# Density and volume per atom in a set of crystals that contain ruthenium

The following table holds calculated values. It gives the density and volume per atom for 8 crystals that contain ruthenium. The calculations used SevenNet-0 in SevenNet 0.13.0. The mean atomic mass is fixed by the composition. It was not calculated.

| crystal | structure | density (g/cm³) | volume per atom (Å³) | mean atomic mass (u) |
|---|---|---|---|---|
| Al5Ni3CuRu | P4mm | 6.2 | 12.712 | 47.56 |
| Co5Ru | P2/m | 9.7 | 11.311 | 65.96 |
| Ru2Ge3 | P-4c2 | 8.9 | 15.730 | 84.01 |
| LuRu2Si2 | I4/mmm | 8.8 | 16.416 | 86.66 |
| Ni2Rh3Ru | C2/m | 11.1 | 13.177 | 87.86 |
| Al5CoCuIrRu2 | Pm | 8.2 | 13.133 | 65.17 |
| SrRu2As2 | I4/mmm | 7.3 | 20.125 | 87.92 |
| SrCaZrRuO6 | I-4 | 5.3 | 13.079 | 41.60 |

As a rule, a larger volume per atom goes with a higher mean atomic mass in this table. Compare SrCaZrRuO6 with Co5Ru. The volume per atom is larger for SrCaZrRuO6 (13.079 Å³ against 11.311 Å³). The mean atomic mass is lower for SrCaZrRuO6 (41.60 u against 65.96 u). This runs against the tendency. Among these crystals, the volume per atom is largest for SrRu2As2 (20.125 Å³). It is smallest for Co5Ru (11.311 Å³).